## Density, mean nearest-neighbour distance and formation energy for a set of crystals that contain zinc

This table summarizes density, mean nearest-neighbour distance and formation energy of 17 crystals that contain zinc, as computed at the PET-MAD-S 1.6 level with UPET 0.3.1.

```
crystal           structure  density (g/cm³)  mean nearest-neighbour distance (Å)  formation energy (eV/atom)
MgZnSi2N4                Pc              4.0                                1.818                     -1.2006
Mg2Zn2TeSe3              Cm              4.3                                2.514                     -1.0639
Zn5Cd3S8               P3m1              4.4                                2.375                     -0.9208
ZnBe2N2               P-3m1              4.8                                1.851                     -0.7669
Zn3Te2Se               Imm2              5.5                                2.525                     -0.6753
Zn3Be2Te3SeS             Pm              5.1                                2.373                     -0.6527
Zn4Te3Se              P-4m2              5.6                                2.585                     -0.6496
ZnCdHg2S4                Pm              6.1                                2.446                     -0.5605
ZnCdHg2SeS3            Pmm2              6.3                                2.470                     -0.5508
Zn4Hg4Te4Se3S            Pm              6.7                                2.580                     -0.4362
ZnPb3Te3Se              R3m              6.0                                2.863                     -0.4178
ZnCuPd2Ir4B4             P1             13.1                                2.151                     -0.3385
MgZnCu                 Imma              5.7                                2.634                     -0.2279
SrTiZn6Ge3              P-6              6.5                                2.596                     -0.2161
ZnSnSbAs         I2_12_12_1              5.6                                2.564                     -0.1638
V3ZnCu3Pd              P4mm              8.3                                2.585                     -0.0430
Zn2Sn          antifluorite              6.5                                2.748                      0.1503
```

With 0.1503 eV/atom, the formation energy of Zn2Sn is the highest in the set. At the other end, MgZnSi2N4 has -1.2006 eV/atom. Crystals with a higher density tend to have a higher formation energy as well.

An exception is Zn4Hg4Te4Se3S, whose density of 6.7 g/cm³ exceeds that of ZnSnSbAs (5.6 g/cm³), yet whose formation energy (-0.4362 eV/atom) is lower than that of ZnSnSbAs (-0.1638 eV/atom). The 3 crystals that contain magnesium have a mean formation energy of -0.8308 eV/atom, the others -0.4458 eV/atom.